**Crystals that contain scandium, band gaps**

Calculated band gaps of 9 crystals that contain scandium are given below. Method: r2SCAN. Program: VASP. Before these calculations, all structures had been relaxed with PBE. Mean atomic mass: from the formula, not from the calculations.

```
crystal      structure  mean atomic mass (u)  band gap (eV)
ScAl3N4             Cm                  22.7          4.161
ScFe5Sn2C2      I4/mmm                  58.6          0.000
ScNiP             Pnma                  44.9          0.000
Sc2AlN3         I4/mmm                  26.5          0.692
Sc3Zr3FeTe2       Amm2                  80.0          0.000
LaSc3B4O12         R32                  25.5          4.873
Sc3S2N            Immm                  35.5          0.000
YSc6N7            Immm                  32.6          0.370
LaScAl2O6        P-3m1                  33.4          4.136
```

Mean band gap: 2.996 eV for the 3 crystals that contain aluminium, 0.874 eV for the rest. The table shows a tendency toward a lower mean atomic mass in crystals with a larger band gap. The tendency does not hold for LaSc3B4O12 and ScAl3N4. Although the band gap of LaSc3B4O12 (4.873 eV) is larger than that of ScAl3N4 (4.161 eV), its mean atomic mass (25.5 u) is higher than that of ScAl3N4 (22.7 u). Synthesizability is not addressed here. Some of the crystals are known only on paper.